# Young's modulus, elastic constant C44, transverse speed of sound and Poisson's ratio for a set of crystals of two elements

Each row of the table is one of 17 crystals of two elements, and the columns give its Young's modulus, elastic constant C44, transverse speed of sound and Poisson's ratio. The numbers were calculated in SIESTA 5.4.2 with WC.

```
crystal     structure  Young's modulus (GPa)  C44 (GPa)  transverse speed of sound (km/s)  Poisson's ratio
SiC          wurtzite                    436        154                               7.6             0.17
Mg2Ge    antifluorite                    108         45                               3.9             0.17
ScN         rock salt                    398        171                               6.2             0.19
MoSi2          P6_222                    376        144                               5.0             0.21
ZrC         rock salt                    413        158                               5.1             0.21
NbC         rock salt                    522        172                               5.2             0.23
Si3As4          P-43m                    104         53                               3.2             0.24
TiAl           P4/mmm                    176        120                               4.2             0.25
AlSb             Pa-3                     78         32                               2.6             0.26
MnZn3      Cu3Au type                    183        113                               3.0             0.27
CaTl        CsCl type                     48         31                               1.6             0.27
InP          wurtzite                     81         26                               2.6             0.29
HfO2         P4_2/mnm                    277        106                               3.4             0.30
BaO         NiAs type                     88         28                               2.3             0.32
ScRu        CsCl type                    159         50                               2.8             0.33
Zn2Ge    antifluorite                     49         27                               1.7             0.39
AuSn        NiAs type                     48         30                               1.2             0.41
```

Across the table, a higher transverse speed of sound tends to go with a higher Young's modulus. Mg2Ge and MnZn3 go against this tendency. Mg2Ge has the higher transverse speed of sound of the two (3.9 km/s against 3.0 km/s), yet its Young's modulus (108 GPa) is lower than that of MnZn3 (183 GPa). The highest transverse speed of sound here is that of SiC, 7.6 km/s, and the lowest is that of AuSn, 1.2 km/s.